Table of elastic constant C33 and density, crystals of space group R-3m

Calculated values (MACE-MPA-0, MACE) of the elastic constant C33 and density are tabulated for 10 crystals of space group R-3m.

```
crystal     C33 (GPa)  density (g/cm³)
Co3AgW2           335             13.5
TaNb3C4           547              9.3
ThB2C             286              8.8
Mn2GaCo4Si        390              8.1
ZnPbSe2            92              7.4
Zr4NbN5           386              7.3
EuZnSe2            94              6.5
GaAlN2            491              5.7
HfSi5N8           549              5.5
Mg3Zn2O5          310              4.8
```

Of all entries, the density is highest for Co3AgW2, at 13.5 g/cm³, and lowest for Mg3Zn2O5, at 4.8 g/cm³. The elastic constant C33 does not follow the density in any clear way here. Split by whether they contain nitrogen, the crystals give mean densities of 6.2 g/cm³ (3 crystals) and 8.3 g/cm³ (the rest).